The table lists the calculated volume per atom and shear modulus of 9 crystals that contain zinc, obtained at the r2SCAN+D4 level with the unnamed plane-wave code.

| crystal | structure | volume per atom (Å³) | shear modulus (GPa) |
|---|---|---|---|
| ZnCdSe2 | P-4m2 | 24.1 | 14 |
| ZnCd3Se4 | I-42m | 24.3 | 15 |
| Zn3CdSe4 | I-42m | 23.3 | 16 |
| ZnSe | P4/nmm | 22.6 | 17 |
| MgZnCd2S4 | Pm | 22.9 | 20 |
| ZnCdO2 | P3m1 | 13.8 | 24 |
| MgZn3Cd2O6 | P31m | 13.1 | 31 |
| ZnF2 | Pbcn | 11.2 | 36 |
| Zn2AlGa2InO8 | C2/m | 10.6 | 86 |

Broadly, the crystals with the higher shear moduli were those with the smaller volumes per atom. One exception was ZnCd3Se4 compared with ZnCdSe2. Its shear modulus was higher, at 15 GPa versus 14 GPa, but its volume per atom, at 24.3 Å³, was larger than the 24.1 Å³ of ZnCdSe2.

Averaged over the 3 crystals that contain oxygen, the shear modulus came to 47 GPa. For the others it was 20 GPa. Among these crystals, Zn2AlGa2InO8 had the highest shear modulus, at 86 GPa, and ZnCdSe2 the lowest, at 14 GPa.

Not all of these crystals were necessarily makeable, and calculations like these could not tell. Some existed only on paper.